# Calculated maximum shift of a host atom, maximum gap near the Fermi level and outward shift of the neighbours for point defects in crystals that contain silicon

This covers 7 point defects in crystals that contain silicon. The maximum shift of a host atom, maximum gap near the Fermi level and outward shift of the neighbours in the table were all obtained from PBE calculations in VASP.

| crystal | crystal structure | defect | max. shift of a host atom (Å) | max. gap near the Fermi level (eV) | mean outward shift of neighbours (Å) |
|---|---|---|---|---|---|
| SiO2 | C2 | Si vacancy (site 2 of 3), cell of 23 atoms | 1.46 | 4.41 | 0.440 |
| SiC | R3m | Si vacancy (site 3 of 5), cell of 39 atoms | 0.31 | 0.71 | 0.258 |
| Si4SN4O | Cm | N vacancy (site 2 of 2), cell of 29 atoms | 0.27 | 1.32 | −0.087 |
| Si2N2O | Cmc2_1 | O vacancy, cell of 29 atoms | 0.25 | 4.39 | −0.240 |
| Si5GeN8 | R-3m | Si vacancy (4-fold site), cell of 27 atoms | 0.24 | 2.13 | 0.204 |
| Si7SnC8 | Pm | C-on-Si antisite (site 5 of 7), cell of 32 atoms | 0.21 | 1.31 | −0.180 |
| Si3Ge3N8 | R-3m | Ge vacancy (4-fold site), cell of 27 atoms | 0.19 | 2.16 | 0.169 |

There's no clear trend linking the maximum shift of a host atom to the maximum gap near the Fermi level among these crystals. The largest maximum gap near the Fermi level here belongs to the Si vacancy in SiO2, at 4.41 eV. The smallest maximum gap near the Fermi level belongs to the Si vacancy in SiC, at 0.71 eV. With 4.41 eV and 4.39 eV, the Si vacancy in SiO2 and the O vacancy in Si2N2O are almost level in maximum gap near the Fermi level. Their maximum shift of a host atom is another matter: 1.46 Å against 0.25 Å. Taking the 3 crystals that contain oxygen as one group, their mean maximum gap near the Fermi level is 3.37 eV, while the other crystals average 1.58 eV.